## Calculated minimum direct gap and electron affinity of films with (100) faces that contain oxygen

PBE calculations in CP2K give the minimum direct gap and electron affinity shown below for 8 films with (100) faces that contain oxygen. Prior to these runs, each structure was relaxed with LDA.

\begin{tabular}{lrrrr}
\hline
crystal & crystal structure & film & minimum direct gap (eV) & electron affinity (eV) \\
\hline
HfO2(100) & P4\_2/nmc & 3.5 Å & 4.11 & 2.2 \\
ZrHfO4(100) & Pmmn & 7.1 Å & 3.57 & 2.3 \\
LaLuO3(100) & Pnma & 8.8 Å & 3.04 & 2.1 \\
HfTiO4(100) & I-4m2 & 5.8 Å & 2.86 & 4.0 \\
SrTiO3(100) & I4/mcm & 10.9 Å & 2.60 & 3.8 \\
Li3AlGa2O6(100) & C2/m & 12.9 Å & 2.23 & 3.0 \\
ZrTi3O8(100) & Cmmm & 9.7 Å & 1.60 & 5.6 \\
Zr2TeSO2(100) & P2\_1 & 5.8 Å & 1.01 & 4.0 \\
\hline
\end{tabular}

A larger minimum direct gap mostly goes with a smaller electron affinity. One case against the tendency is HfTiO4(100) versus Li3AlGa2O6(100): minimum direct gap 2.86 eV against 2.23 eV, but electron affinity 4.0 eV against 3.0 eV, so the electron affinity of HfTiO4(100) is larger. Mean electron affinity: 4.5 eV for the 3 crystals that contain titanium, 2.7 eV for the others.